## Crystals that contain lanthanum and their calculated effective electron mass and maximum atomic spin moment

For 8 crystals that contain lanthanum, the effective electron mass and maximum atomic spin moment given below were obtained from r2SCAN calculations performed with the unnamed plane-wave code.

| crystal | electron mass (mₑ) | max. spin moment of an atom (μB) |
|---|---|---|
| Sr2LaRuO6 (R-3) | 0.89 | 1.65 |
| Ca2LaRuO6 (R-3) | 1.00 | 1.64 |
| La2MnCdO6 (R3) | 1.51 | 2.67 |
| La2TiInO6 (R-3) | 1.80 | 0.67 |
| LaAl2FeO6 (I-42m) | 2.18 | 3.87 |
| LaMnBiO (P4/nmm) | 2.24 | 4.17 |
| LaMnSbO (P4/nmm) | 3.10 | 4.07 |
| LaMnAsO (P4/nmm) | 8.22 | 3.91 |

Of all entries, LaMnAsO shows the largest effective electron mass, 8.22 mₑ, and Sr2LaRuO6 the smallest, 0.89 mₑ. There is a tendency for the effective electron mass to increase along with the maximum atomic spin moment: crystals with a larger maximum atomic spin moment mostly have a larger effective electron mass. Not all crystals follow this pattern. The maximum atomic spin moment is larger for Sr2LaRuO6 (1.65 μB) than for La2TiInO6 (0.67 μB), whereas the effective electron mass of Sr2LaRuO6 (0.89 mₑ) is smaller than that of La2TiInO6 (1.80 mₑ). Those 4 crystals that contain manganese show a mean effective electron mass of 3.77 mₑ, whereas the others show 1.47 mₑ. Although LaAl2FeO6 and LaMnAsO have nearly the same maximum atomic spin moment (3.87 μB and 3.91 μB), their effective electron mass differs markedly (2.18 mₑ and 8.22 mₑ).